The table below lists the volume per atom and band gap of 7 crystals of space group Pm, all calculated with PW91 in GPAW.

| crystal | volume per atom (Å³) | band gap (eV) |
|---|---|---|
| Ga4Sb2AsP | 26.0 | 0.000 |
| Ga5InSb3P3 | 26.1 | 0.000 |
| Ga6Sb3AsP2 | 25.8 | 0.000 |
| Ga5InAs3P3 | 23.3 | 0.466 |
| Al4Sb2AsP | 25.8 | 0.752 |
| MgZn2CdO4 | 13.2 | 0.771 |
| KScHfSnO6 | 14.1 | 2.622 |

The volume per atom is largest for Ga5InSb3P3 (26.1 Å³) and smallest for MgZn2CdO4 (13.2 Å³). As a rule, crystals with a larger volume per atom tend to have a smaller band gap, though the tendency is not strict. Compare Al4Sb2AsP with Ga5InAs3P3. Although Al4Sb2AsP has the larger volume per atom (25.8 Å³ versus 23.3 Å³), its band gap of 0.752 eV is larger than that of Ga5InAs3P3, which is 0.466 eV.